# Calculated values of defect formation energy, maximum shift of a host atom and outward shift of the neighbours for boron vacancies

Calculated defect formation energy, maximum shift of a host atom and outward shift of the neighbours of 15 boron vacancies are collected in the table. All values were obtained with PET-MAD-S 1.6 in UPET.

<table>
<tr><th>crystal</th><th>crystal structure</th><th>defect</th><th>defect formation energy (eV)</th><th>max. shift of a host atom (Å)</th><th>mean outward shift of neighbours (Å)</th></tr>
<tr><td>InBP2</td><td>R3m</td><td>B vacancy, cell of 27 atoms</td><td>-1.1</td><td>1.8</td><td>-0.33</td></tr>
<tr><td>Ga3BSbP3</td><td>P3m1</td><td>B vacancy, cell of 31 atoms</td><td>-1.5</td><td>1.7</td><td>-0.24</td></tr>
<tr><td>B12BiSb2As3P6</td><td>Pm</td><td>B vacancy (site 7 of 9), cell of 23 atoms</td><td>1.0</td><td>0.3</td><td>0.00</td></tr>
<tr><td>ThB6</td><td>Pm-3m</td><td>B vacancy, cell of 27 atoms</td><td>2.0</td><td>0.3</td><td>-0.04</td></tr>
<tr><td>ThTiB4</td><td>Cmmm</td><td>B vacancy (site 1 of 3), cell of 23 atoms</td><td>2.9</td><td>0.2</td><td>0.19</td></tr>
<tr><td>LaB4C2</td><td>Amm2</td><td>B vacancy (8-fold site), cell of 27 atoms</td><td>1.0</td><td>0.2</td><td>0.07</td></tr>
<tr><td>ScNbB2</td><td>Pmn2_1</td><td>B vacancy (site 2 of 2), cell of 31 atoms</td><td>2.9</td><td>0.2</td><td>0.17</td></tr>
<tr><td>AlRe2B2</td><td>Cmmm</td><td>B vacancy, cell of 24 atoms</td><td>-0.9</td><td>0.1</td><td>-0.12</td></tr>
<tr><td>ZrB2</td><td>P6/mmm</td><td>B vacancy, cell of 23 atoms</td><td>2.7</td><td>0.1</td><td>0.09</td></tr>
<tr><td>NiB</td><td>Cmcm</td><td>B vacancy, cell of 23 atoms</td><td>0.0</td><td>0.1</td><td>-0.03</td></tr>
<tr><td>OsB2</td><td>Pmmn</td><td>B vacancy, cell of 23 atoms</td><td>1.4</td><td>0.1</td><td>-0.06</td></tr>
<tr><td>NbWB4</td><td>P-6m2</td><td>B vacancy (site 2 of 6), cell of 47 atoms</td><td>2.9</td><td>0.1</td><td>0.07</td></tr>
<tr><td>MoB2</td><td>P6_3/mmc</td><td>B vacancy (site 1 of 3), cell of 47 atoms</td><td>1.8</td><td>0.1</td><td>0.05</td></tr>
<tr><td>TiB2</td><td>P6/mmm</td><td>B vacancy, cell of 23 atoms</td><td>2.9</td><td>0.0</td><td>0.04</td></tr>
<tr><td>Mo3B2</td><td>P4/mbm</td><td>B vacancy, cell of 29 atoms</td><td>1.5</td><td>0.0</td><td>0.01</td></tr>
</table>

The defect formation energy mostly increases together with the outward shift of the neighbours. The trend does not hold for the B vacancy in LaB4C2 and the B vacancy in ThB6. Although the outward shift of the neighbours of the B vacancy in LaB4C2 is larger (0.07 Å compared with -0.04 Å), its defect formation energy is lower, at 1.0 eV against 2.0 eV. The defects carry no charge, and their energies assume exchange of atoms with the pure elements.